The table below lists the formation energies of 11 crystals of space group R-3m that contain silicon, calculated with PBE in Quantum ESPRESSO 7.5. I added the mean atomic mass for comparison. It comes from the formula, not from the calculations.

| crystal | formation energy (eV/atom) | mean atomic mass (u) |
|---|---|---|
| Si5CN8 | −0.34 | 18.9 |
| Si4C | 0.29 | 24.9 |
| TiSiN2 | −0.94 | 26.0 |
| Co2Ni2RuSi10 | −0.39 | 41.1 |
| CoNi2RuSi8 | −0.37 | 41.8 |
| CoRu3Si8 | −0.31 | 48.9 |
| Zr2SiC | −0.76 | 55.6 |
| CoPtSi4 | −0.44 | 61.1 |
| Fe2Co4SiSb | −0.11 | 62.2 |
| IrRuSi4 | −0.36 | 67.6 |
| GaCu2Ag4Si | 0.12 | 82.0 |

In this table, the formation energy and the mean atomic mass are not related in any clear way. Si4C has the highest formation energy in the table, 0.29 eV/atom, and TiSiN2 the lowest, −0.94 eV/atom.